### Crystals of three elements: maximum atomic spin moments

Using LDA in SIESTA, maximum atomic spin moments were calculated for 11 crystals of three elements, and the table gives the results. The crystal structures were relaxed beforehand with another method, PBE. Mean atomic masses are taken from the formula and are not results of the calculations.

| crystal | structure | max. spin moment of an atom (μB) | mean atomic mass (u) |
|---|---|---|---|
| MnPbS2 | C2/m | 4.4 | 81.56 |
| FeNiO2 | P2/m | 3.6 | 36.63 |
| CrAgTe2 | R3m | 3.3 | 103.77 |
| CrNiAs | P-62m | 3.0 | 61.87 |
| Fe3Co4Pt5 | Pmmm | 3.0 | 114.89 |
| Ta3CrO8 | Immm | 2.6 | 60.24 |
| HfNiF6 | Fm-3m | 1.7 | 43.90 |
| HfFeNi | Imma | 1.5 | 97.68 |
| CoCuS2 | P-6m2 | 1.5 | 46.65 |
| NiCu2Pt | Cmmm | 0.3 | 95.22 |
| ScCoRh | Imma | 0.3 | 68.93 |

Here, knowing the maximum atomic spin moment of a crystal says little about its mean atomic mass.